The table lists the mean nearest-neighbour distance and maximum zone-centre phonon frequency without LO shift of 14 crystals that contain germanium, calculated with r2SCAN in the unnamed code. The formula alone fixes the mean atomic mass, so it is not a calculated result.

```
crystal               mean atomic mass (u)  mean nearest-neighbour distance (Å)  max. phonon at Γ, no LO shift (cm⁻¹)
SiGe2Pb (P3m1)                          95                                 2.50                                 371.0
Zn2GeSnAs4 (I-4)                        78                                 2.47                                 257.3
MgGeSbN (P3m1)                          58                                 2.12                                 668.3
Zr2SiGeO8 (I-4m2)                       34                                 1.76                                 974.2
SiGe (P3m1)                             50                                 2.39                                 414.7
BaSr2MgGe2O8 (P-3m1)                    44                                 1.93                                 835.0
LiAuGe (P6_3/mmc)                       92                                 2.68                                 330.8
HfGeS4 (I4_1/a)                         63                                 2.31                                 407.1
HfGeO4 (P6_3mc)                         53                                 1.76                                1033.5
CaHgGeSe3 (P-6)                         92                                 2.61                                 321.6
SiGeO4 (Cmmm)                           27                                 1.80                                 905.8
Mg2SiGeSe6 (R3)                         62                                 2.52                                 336.3
GeSnC6 (P-42m)                          33                                 1.77                                 997.4
RbGe2AsBr2 (P-6m2)                      78                                 3.00                                 200.4
```

The maximum zone-centre phonon frequency without LO shift peaks at 1033.5 cm⁻¹ for HfGeO4 and bottoms out at 200.4 cm⁻¹ for RbGe2AsBr2. Crystals with a larger mean nearest-neighbour distance mostly have a lower maximum zone-centre phonon frequency without LO shift. LiAuGe breaks the pattern relative to Zn2GeSnAs4. Its mean nearest-neighbour distance is larger (2.68 Å against 2.47 Å), and still its maximum zone-centre phonon frequency without LO shift is higher (330.8 cm⁻¹ against 257.3 cm⁻¹). Of the crystals, 4 contain oxygen. Their mean maximum zone-centre phonon frequency without LO shift is 937.1 cm⁻¹, compared with 430.5 cm⁻¹ for the rest.